**Volume per atom and refractive index at 589 nm for a set of crystals that contain titanium**

Calculations with mBEEF, performed in VASP, provide the volume per atom and refractive index at 589 nm of the 7 crystals that contain titanium gathered in the following table.

| crystal | structure | volume per atom (Å³) | refractive index at 589 nm |
|---|---|---|---|
| BaTiO3 | P4mm | 13.1 | 2.468 |
| Zr2TiMoN2 | Amm2 | 13.9 | 3.303 |
| PbTiO3 | P4mm | 14.0 | 2.490 |
| Zr2TiTaN2 | Amm2 | 14.2 | 3.318 |
| Zr2TiNbN2 | Amm2 | 14.3 | 3.281 |
| Zr2HfTiN2 | Amm2 | 14.8 | 3.181 |
| Ti5Si3 | P6_3/mcm | 15.2 | 3.164 |

- Knowing the volume per atom of a crystal in this set says little about its refractive index at 589 nm.
- Averaged over the 4 crystals that contain zirconium, the refractive index at 589 nm is 3.271, while the remaining crystals average 2.707.
- In terms of refractive index at 589 nm, the table spans from BaTiO3, at 2.468, up to Zr2TiTaN2, at 3.318.